**Single layers: electron affinity, ionisation energy and band gap**

We run GPAW 26.7.0 with PBE on 11 single layers and report their calculated electron affinity, ionisation energy and band gap in the table. The crystal structures stem from an earlier r2SCAN relaxation.

<table>
<tr><th>crystal</th><th>electron affinity (eV)</th><th>ionisation energy (eV)</th><th>band gap (eV)</th></tr>
<tr><td>CaMg2Cl6</td><td>2.8</td><td>8.410</td><td>5.6</td></tr>
<tr><td>Cr2AsPS8</td><td>5.4</td><td>5.806</td><td>0.4</td></tr>
<tr><td>CaMg4ZnCl12</td><td>3.2</td><td>8.209</td><td>5.0</td></tr>
<tr><td>VReSe4</td><td>4.2</td><td>5.173</td><td>1.0</td></tr>
<tr><td>VReS4</td><td>4.5</td><td>5.631</td><td>1.1</td></tr>
<tr><td>GaInTe2</td><td>3.6</td><td>5.070</td><td>1.5</td></tr>
<tr><td>VReTe4</td><td>4.2</td><td>4.799</td><td>0.6</td></tr>
<tr><td>ZrSn2Se6</td><td>5.5</td><td>5.759</td><td>0.3</td></tr>
<tr><td>Mg2ZnCl6</td><td>3.0</td><td>8.060</td><td>5.1</td></tr>
<tr><td>Ga2InTe3</td><td>3.5</td><td>5.019</td><td>1.5</td></tr>
<tr><td>GaTe</td><td>3.5</td><td>4.977</td><td>1.5</td></tr>
</table>

A larger electron affinity tends to go with a smaller band gap in this set. An exception is VReS4, whose electron affinity of 4.5 eV is larger than that of VReTe4 (4.2 eV), while its band gap, 1.1 eV, is larger than that of VReTe4, 0.6 eV. At 5.5 eV, the electron affinity of ZrSn2Se6 exceeds that of every other crystal here, and at 2.8 eV, the electron affinity of CaMg2Cl6 falls below all the rest.